Point defects in crystals that contain gallium and their defect formation energy, maximum shift of a host atom and maximum gap near the Fermi level

For 8 point defects in crystals that contain gallium, the defect formation energy, maximum shift of a host atom and maximum gap near the Fermi level were calculated with PBEsol, using VASP. The results are given in the following table.

| crystal | crystal structure | defect | defect formation energy (eV) | max. shift of a host atom (Å) | max. gap near the Fermi level (eV) |
|---|---|---|---|---|---|
| Ga3SbAsP | Imm2 | P-on-Sb antisite, cell of 30 atoms | −0.69 | 0.21 | 0.34 |
| Al4GaN5 | R3m | Ga-on-Al antisite (site 2 of 4), cell of 40 atoms | 1.77 | 0.05 | 2.82 |
| Ga2AsP | R3m | Ga-on-As antisite, cell of 28 atoms | 2.14 | 0.08 | 0.48 |
| Sc2AlGaN4 | P3m1 | N interstitial, cell of 33 atoms | 2.50 | 0.24 | 1.19 |
| GaN | wurtzite | H interstitial, +1% biaxial strain in the (0001) plane, cell of 37 atoms | 2.68 | 0.60 | 1.81 |
| ScAlGa3InN6 | R3 | N vacancy (next to 3 Ga and 1 In), cell of 23 atoms | 2.87 | 0.32 | 1.90 |
| GaAlN2 | P3m1 | Al interstitial, +1.6% biaxial strain in the (0001) plane, cell of 33 atoms | 8.22 | 0.78 | 1.12 |
| GaPbBO4 | Pnma | Ga vacancy, cell of 27 atoms | 9.43 | 0.50 | 2.81 |

- The highest defect formation energy in the table was found for the Ga vacancy in GaPbBO4 (9.43 eV), the lowest for the P-on-Sb antisite in Ga3SbAsP (−0.69 eV).
- Crystals with a larger maximum shift of a host atom generally also had a higher defect formation energy.
- This did not hold for the P-on-Sb antisite in Ga3SbAsP and the Ga-on-Al antisite in Al4GaN5. The maximum shift of a host atom of the P-on-Sb antisite in Ga3SbAsP, 0.21 Å, exceeded that of the Ga-on-Al antisite in Al4GaN5, 0.05 Å, but the defect formation energy of the P-on-Sb antisite in Ga3SbAsP was lower, at −0.69 eV against 1.77 eV.